### Results for crystals of space group I422 that contain copper: elastic constant C33, bulk modulus, lattice parameter a and elastic constant C44

Calculations with PET-OMAD-S in UPET were made for 6 crystals of space group I422 that contain copper, and the elastic constant C33, bulk modulus, lattice parameter a and elastic constant C44 obtained from them are listed below.

```
crystal  C33 (GPa)  bulk modulus (GPa)  a (Å)  C44 (GPa)
Na4MgCu      36.36               15.34  7.904        6.9
In4CuAg      92.05               65.70  6.761       11.9
ZnAl4Cu     146.56               90.01  6.109       31.9
Al4CuRu     169.71               98.23  5.914       41.8
Al4CuAu     175.03              107.45  6.140       24.7
Al4CuIr     200.82              125.07  5.980       20.9
```

Among the crystals of the table, Na4MgCu had the largest lattice parameter a, at 7.904 Å, and Al4CuRu the smallest, at 5.914 Å. Where the elastic constant C44 was higher, the lattice parameter a was mostly smaller. An exception was found in ZnAl4Cu and Al4CuIr. Although the elastic constant C44 was higher for ZnAl4Cu (31.9 GPa) than for Al4CuIr (20.9 GPa), the lattice parameter a of ZnAl4Cu was larger: 6.109 Å against 5.980 Å.